# Crystals with the rock-salt structure that contain nitrogen, calculated lattice parameter a, elastic constant C11 and band gap

The table lists 6 crystals with the rock-salt structure that contain nitrogen with their lattice parameter a, elastic constant C11 and band gap, calculated with PBE in SIESTA 5.4.2.

| crystal | a (Å) | C11 (GPa) | band gap (eV) |
|---|---|---|---|
| AlN | 4.079 | 431.8 | 4.367 |
| TiN | 4.255 | 574.4 | 0.000 |
| GaN | 4.291 | 317.2 | 0.226 |
| HfN | 4.548 | 580.6 | 0.000 |
| YN | 4.910 | 313.2 | 0.172 |
| NbN | 4.430 | 648.3 | 0.000 |

As a rule, the band gap falls as the elastic constant C11 rises in this table. An exception is AlN: its elastic constant C11 is higher than that of YN (431.8 GPa against 313.2 GPa), yet its band gap is larger (4.367 eV against 0.172 eV). Measured band gaps are usually larger than those calculated with PBE.